### Mean nearest-neighbour distance, density of states near the Fermi level and formation energy of crystals that contain nitrogen

Calculated values, r2SCAN+rVV10+SOC in the unnamed plane-wave code: mean nearest-neighbour distance, density of states near the Fermi level and formation energy for 9 crystals that contain nitrogen, one row per crystal.

| crystal | structure | mean nearest-neighbour distance (Å) | DOS within 0.2 eV of the Fermi level (states/eV per atom) | formation energy (eV/atom) |
|---|---|---|---|---|
| Hf3C2N | I4/mmm | 2.2840 | 0.182 | -1.487 |
| Zr3C2N | I4/mmm | 2.3206 | 0.209 | -1.438 |
| Hf4CN3 | I4/mmm | 2.2527 | 0.242 | -1.819 |
| Ti3C2N | I4/mmm | 2.1340 | 0.248 | -1.414 |
| Zr4CN3 | I4/mmm | 2.2891 | 0.274 | -1.832 |
| Ti4CN3 | I4/mmm | 2.1037 | 0.320 | -1.821 |
| WMoN2 | P3m1 | 1.9793 | 0.613 | -0.213 |
| AlWN2 | P3m1 | 1.8909 | 0.636 | -0.769 |
| TaWN2 | P3m1 | 1.9617 | 0.733 | -0.487 |

Crystals with a higher density of states near the Fermi level mostly have a smaller mean nearest-neighbour distance, though not in every case. Compare Zr4CN3 and Hf4CN3. The density of states near the Fermi level of Zr4CN3 is higher (0.274 states/eV per atom against 0.242 states/eV per atom), and still its mean nearest-neighbour distance is larger (2.2891 Å against 2.2527 Å).